The table lists the change in volume per atom and distance to the site's neighbours of 11 point defects in crystals that contain selenium, calculated with PBE+D3(BJ) in VASP.

| crystal | crystal structure | defect | change in volume (%) | mean distance to neighbours (Å) |
|---|---|---|---|---|
| BiSe | P-3m1 | 16.7% Sb | −1.45 | 2.918 |
| NbWSe3S | P3m1 | Ta-doped, cell of 24 atoms | 0.95 | 2.574 |
| TiSn3SeS7 | P3m1 | In-doped, cell of 36 atoms | −1.79 | 2.608 |
| Mo2Se3S | P-6m2 | 16.7% I | 3.52 | 2.828 |
| TiSn2Se6 | P-3m1 | 4.17% P | −1.04 | 2.438 |
| WMoSeS3 | P3m1 | 16.7% Nb | 0.39 | 2.495 |
| NbMoSe4 | P-3m1 | 16.7% Ta | 0.00 | 2.580 |
| TiSe2 | CdI2 type | 12.5% P | −2.88 | 2.430 |
| W3MoSe8 | Pmm2 | 6.25% Br | −0.23 | 2.620 |
| WMo3Se4S4 | P3m1 | 8.33% P | −1.01 | 2.414 |
| Al4Se3S | P3m1 | 6.25% Sn | 0.00 | 2.648 |

BiSe with 16.7% Sb has the largest distance to the site's neighbours in the table, 2.918 Å, and WMo3Se4S4 with 8.33% P has the smallest distance to the site's neighbours, 2.414 Å. No clear trend links the change in volume per atom to the distance to the site's neighbours across these crystals. Averaged over the 3 crystals that contain titanium, the distance to the site's neighbours is 2.492 Å. For the rest it is 2.635 Å.